Listed are 7 crystals that contain osmium. For each, elastic constant C33 and longitudinal speed of sound were calculated with PET-OMAD-S, using UPET 0.3.1.

```
crystal            C33 (GPa)  longitudinal speed of sound (km/s)
OsB2 (P6_3/mmc)       791.60                               6.368
ZrOs2 (P6_3/mmc)      357.37                               4.790
ScOs2 (P6_3/mmc)      313.56                               4.752
Al2Os (I4/mmm)        304.73                               5.926
LiOsO3 (R3c)          238.11                               5.560
LaOs2Si2 (I4/mmm)     182.63                               4.696
In3Os (P4_2/mnm)      137.58                               4.298
```

- Longitudinal speed of sound and elastic constant C33 tend to rise together across the table.
- One exception: longitudinal speed of sound is 5.926 km/s for Al2Os and 4.790 km/s for ZrOs2, while elastic constant C33 is 304.73 GPa for Al2Os and 357.37 GPa for ZrOs2, so the elastic constant C33 of Al2Os is lower despite its higher longitudinal speed of sound.
- The tendency also fails for LiOsO3 relative to ScOs2. With longitudinal speed of sound values of 5.560 km/s and 4.752 km/s, LiOsO3 has the higher longitudinal speed of sound, whereas its elastic constant C33 of 238.11 GPa is lower than the value of 313.56 GPa for ScOs2.